# Computed minimum direct gaps for crystals of two elements

Calculated minimum direct gaps (method BLYP, code SIESTA) are tabulated for 9 crystals of two elements. Before these calculations, all structures were relaxed with PBEsol. The mean atomic mass is not a result of the calculations. It follows from the formula.

| crystal | structure | mean atomic mass (u) | minimum direct gap (eV) |
|---|---|---|---|
| ZnTe | wurtzite | 96 | 1.38 |
| Ga2O3 | R-3c | 37 | 2.90 |
| Al4C3 | R-3m | 21 | 2.26 |
| SiC | P6_3mc | 20 | 3.42 |
| Si3N4 | P6_3/m | 20 | 4.59 |
| Ga2O3 | R3m | 37 | 2.00 |
| Ga2O3 | C2/m | 37 | 2.29 |
| SiSn | R3m | 73 | 0.52 |
| Ga2O3 | R-3 | 37 | 2.91 |

Si3N4 marks the upper end of the minimum direct gap range with 4.59 eV, and SiSn the lower end with 0.52 eV. Crystals with a larger minimum direct gap tend to have a lower mean atomic mass. Compare Ga2O3 (R-3) and Al4C3: minimum direct gap 2.91 eV and 2.26 eV, mean atomic mass 37 u and 21 u. Despite the larger minimum direct gap, Ga2O3 (R-3) has the higher mean atomic mass.